We report here the density and mean nearest-neighbour distance of 13 crystals of space group Cm, as calculated at the PBEsol level in Quantum ESPRESSO 7.5. Unlike the other columns, the mean atomic mass is obtained from the formula rather than from the calculations.

```
crystal       density (g/cm³)  mean atomic mass (u)  mean nearest-neighbour distance (Å)
Al5InN6                 4.114                    28                                1.906
AlB3SbN3                3.761                    28                                1.672
NaLiGe4N6               4.769                    34                                1.886
HfTi5C3N3               6.859                    41                                2.107
K2TaNbO6                5.843                    45                                2.104
HfSi2GeSn2N8            7.051                    47                                1.905
AlGaSbAs                4.728                    73                                2.507
HfNbN2                 11.355                    75                                2.198
Ge7Sn                   5.381                    78                                2.478
Zn2TeSe                 5.583                    84                                2.494
SiPb2C                  8.213                   114                                2.202
Zn3CdHg4Te8             6.894                   133                                2.726
Bi3SbTe4Se2             7.538                   142                                2.979
```

Broadly speaking, the mean atomic mass follows the density: where one is higher, the other is usually higher. The comparison of HfSi2GeSn2N8 with Zn2TeSe runs counter to this trend. Although HfSi2GeSn2N8 has the higher density of the two (7.051 g/cm³ against 5.583 g/cm³), its mean atomic mass is lower (47 u against 84 u).

Since density is the mean atomic mass divided by the volume per atom, the larger volume per atom of Zn2TeSe (25.081 Å³, compared with 11.048 Å³ for HfSi2GeSn2N8) accounts for its lower density, even though its atoms are heavier. HfNbN2 also departs from the trend when compared with Zn3CdHg4Te8, as it combines a higher density (11.355 g/cm³ versus 6.894 g/cm³) with a lower mean atomic mass (75 u versus 133 u). Its heavier atoms notwithstanding, Zn3CdHg4Te8 is less dense than HfNbN2. This follows from the greater room each atom occupies in Zn3CdHg4Te8: 32.091 Å³, against 10.946 Å³. Separating the table into the 3 crystals that contain aluminium and the others gives mean densities of 4.201 g/cm³ and 6.949 g/cm³ respectively.